# Calculated density, mean nearest-neighbour distance and formation energy of crystals of space group Imm2 that contain selenium

Here we compare 11 crystals of space group Imm2 that contain selenium. For each one the table gives the density, mean nearest-neighbour distance and formation energy. The values come from rev-vdW-DF2 calculations in VASP 6.6.1.

```
crystal     density (g/cm³)  mean nearest-neighbour distance (Å)  formation energy (eV/atom)
Sn2Te3Se              6.051                               2.8646                     -0.1204
Mo2Te3Se              7.463                               2.6686                     -0.3482
Ge3SnSe2S2            5.079                               2.6134                     -0.3301
WMoTe3Se              8.470                               2.6698                     -0.2482
TaMo3Se8              7.322                               2.5518                     -0.7072
ReMo3Se8              7.498                               2.5302                     -0.5414
Sn4SeS3               5.441                               2.6385                     -0.5535
Ge3PbSe2S2            5.710                               2.6227                     -0.3387
Zn4SeS3               4.671                               2.4532                     -0.4933
WMoSn2Se8             6.902                               2.6533                     -0.2484
VMo3Se8               6.624                               2.5178                     -0.6812
```

Sn2Te3Se has the highest formation energy in the table, at -0.1204 eV/atom. TaMo3Se8 has the lowest, at -0.7072 eV/atom. As a rule, a larger mean nearest-neighbour distance comes with a higher formation energy. The rule is a tendency, not a law. Zn4SeS3 has a mean nearest-neighbour distance of 2.4532 Å and a formation energy of -0.4933 eV/atom. TaMo3Se8 has a larger mean nearest-neighbour distance, 2.5518 Å. Its formation energy, -0.7072 eV/atom, is nonetheless lower. This pair goes against the trend. Group the crystals. Those that contain tellurium (3 of them) average -0.2389 eV/atom in formation energy. The remaining ones average -0.4867 eV/atom. Sn4SeS3 and WMoSn2Se8 match closely in mean nearest-neighbour distance, at 2.6385 Å and 2.6533 Å. In formation energy they differ clearly, with -0.5535 eV/atom and -0.2484 eV/atom.